# Formation energy, mean nearest-neighbour distance and density of crystals of space group C2/m

The table below lists the formation energy, mean nearest-neighbour distance and density of 12 crystals of space group C2/m, calculated with LDA in SIESTA 5.4.2.

| crystal | formation energy (eV/atom) | mean nearest-neighbour distance (Å) | density (g/cm³) |
|---|---|---|---|
| VO2 | −2.82 | 1.7980 | 4.241 |
| Ti4Pb2O9F2 | −3.16 | 1.9725 | 6.431 |
| YSc2AlN4 | −2.16 | 2.1764 | 4.879 |
| YSc2GaN4 | −1.90 | 2.2018 | 5.541 |
| Zr5TiN6 | −2.41 | 2.2140 | 7.218 |
| YSc2InN4 | −1.88 | 2.2559 | 6.008 |
| W2Se3S | −0.67 | 2.4606 | 9.202 |
| ZrWSi4 | −0.45 | 2.6279 | 7.344 |
| TiTaAl6 | −0.39 | 2.6696 | 5.351 |
| TaPt5 | −0.56 | 2.7154 | 21.388 |
| GaCuI4 | −0.70 | 2.7712 | 6.081 |
| Sb4Te3S3 | −0.20 | 2.7864 | 5.690 |

- The mean nearest-neighbour distance and the formation energy move largely in step, and a higher formation energy is found mostly among the crystals whose mean nearest-neighbour distance is larger.
- Compare GaCuI4 with ZrWSi4. The former has the larger mean nearest-neighbour distance, 2.7712 Å against 2.6279 Å, but its formation energy is lower, −0.70 eV/atom against −0.45 eV/atom.
- The 4 crystals that contain nitrogen have a mean formation energy of −2.09 eV/atom, while the remaining ones average −1.12 eV/atom.
- The highest formation energy in the set belongs to Sb4Te3S3 (−0.20 eV/atom), and the lowest belongs to Ti4Pb2O9F2 (−3.16 eV/atom).

The volumes calculated with LDA are usually slightly too small, so the resulting densities are slightly too high.